The 18 point defects in crystals that contain oxygen in this table are compared by maximum shift of a host atom and gap between filled and empty levels. The calculations used PBEsol and were run in VASP.

| crystal | crystal structure | defect | max. shift of a host atom (Å) | gap between filled and empty levels (eV) |
|---|---|---|---|---|
| GeSnO4 | Cmmm | O vacancy (next to 2 Ge and 1 Sn), cell of 23 atoms | 0.763 | 1.633 |
| GaInO3 | P6_3/mmc | In-on-Ga antisite, cell of 30 atoms | 0.148 | 1.533 |
| Mg2Zn3O5 | I-4m2 | Zn vacancy (site 1 of 2), cell of 49 atoms | 0.235 | 0.000 |
| Mg4Zn3O7 | Cm | Zn vacancy (site 3 of 3), cell of 27 atoms | 0.169 | 0.000 |
| AlGa2InO6 | R3 | Li interstitial, cell of 41 atoms | 0.287 | 0.000 |
| MgZn3O4 | Pm-3m | O vacancy (next to 6 Zn), cell of 31 atoms | 0.082 | 1.570 |
| Ca4Sb2O | I4/mmm | Li interstitial, cell of 36 atoms | 0.244 | 0.000 |
| Cd2Sb2O7 | Fd-3m | Sb vacancy, cell of 43 atoms | 0.640 | 0.000 |
| Ba2ZnWO6 | Fm-3m | Zn-on-Ba antisite, cell of 30 atoms | 0.678 | 2.565 |
| AlGaCu2O4 | P-3m1 | Al-on-Cu antisite, −1.2% biaxial strain in the (0001) plane, cell of 32 atoms | 0.025 | 0.068 |
| LaNbO4 | I4_1/a | O vacancy, cell of 23 atoms | 0.181 | 1.093 |
| Cu7AgO4 | P2/m | Cu vacancy (site 4 of 4), cell of 23 atoms | 0.163 | 0.000 |
| TeSO6 | R-3 | S-on-Te antisite, cell of 32 atoms | 0.684 | 0.657 |
| Li8TiO6 | P6_3cm | O vacancy (next to 6 Li and 1 Ti), cell of 29 atoms | 0.138 | 1.638 |
| NaLiTaNbO6 | R3 | Na vacancy, cell of 39 atoms | 0.086 | 0.000 |
| Si3Bi4O12 | I-43d | Si vacancy, cell of 37 atoms | 0.587 | 0.000 |
| B2O3 | P3_121 | F interstitial, cell of 46 atoms | 0.676 | 0.739 |
| GeO2 | P4_2/mnm | O vacancy, −0.5% biaxial strain in the (001) plane, cell of 23 atoms | 0.106 | 1.338 |

In this set of crystals, gap between filled and empty levels and maximum shift of a host atom appear to be unrelated. The O vacancy in GeSnO4 and the O vacancy in Li8TiO6 have nearly the same gap between filled and empty levels (1.633 eV and 1.638 eV) but clearly different maximum shifts of a host atom (0.763 Å and 0.138 Å). No crystal in the table exceeds the maximum shift of a host atom of the O vacancy in GeSnO4, which is 0.763 Å, and none falls below that of the Al-on-Cu antisite in AlGaCu2O4, which is 0.025 Å.